Volume per atom and density for a set of crystals of space group Pm-3m

In this example we computed the volume per atom and density of 8 crystals of space group Pm-3m. Every calculation used r2SCAN and was run in VASP 6.6.1.

| crystal | volume per atom (Å³) | density (g/cm³) |
|---|---|---|
| Li3ClO | 11.3 | 2.12 |
| Si | 16.1 | 2.90 |
| P | 14.4 | 3.58 |
| As | 19.8 | 6.29 |
| Sn | 28.5 | 6.92 |
| Mn | 11.6 | 7.88 |
| W3N4 | 10.6 | 13.57 |
| Pt3AlC | 14.3 | 14.45 |

Of all the crystals, Pt3AlC had the highest density (14.45 g/cm³), while Li3ClO had the lowest (2.12 g/cm³). In this set of crystals, the density told us little about the volume per atom. We saw no clear pattern between them. The density of a crystal is its mean atomic mass over its volume per atom. We took the mass in u and the volume in Å³, then multiplied the quotient by 1.6605 to express the density in g/cm³.